Calculated net spin moments per atom of crystals that contain oxygen

Below are net spin moments per atom for 9 crystals that contain oxygen. These are calculated values, obtained with r2SCAN in VASP. The geometries used here come from a prior PBE+U relaxation. The atomic mass column is taken from the formula. It was not calculated.

<table>
<tr><th>crystal</th><th>net moment per atom (μB)</th><th>mean atomic mass (u)</th></tr>
<tr><td>Ba2VPtO6 (Fm-3m)</td><td>0.08</td><td>61.67</td></tr>
<tr><td>VTlO3 (Pbcm)</td><td>0.00</td><td>60.66</td></tr>
<tr><td>Ba4Y2Co6O13 (Fmmm)</td><td>0.00</td><td>51.55</td></tr>
<tr><td>La2FeSiO6 (P-1)</td><td>0.00</td><td>45.77</td></tr>
<tr><td>Sr4V2O7 (Cmce)</td><td>0.00</td><td>43.41</td></tr>
<tr><td>LiMn3O4 (C2/m)</td><td>0.62</td><td>29.47</td></tr>
<tr><td>MnNiPO5 (C2/c)</td><td>0.25</td><td>28.07</td></tr>
<tr><td>NaCr4O8 (P1)</td><td>0.69</td><td>27.61</td></tr>
<tr><td>V4O3F9 (C2)</td><td>0.31</td><td>26.42</td></tr>
</table>

Crystals with a larger net spin moment per atom mostly have a lower mean atomic mass. The tendency does not hold for Ba2VPtO6 and La2FeSiO6. Here Ba2VPtO6 has the larger net spin moment per atom, 0.08 μB against 0.00 μB, but a higher mean atomic mass, 61.67 u against 45.77 u.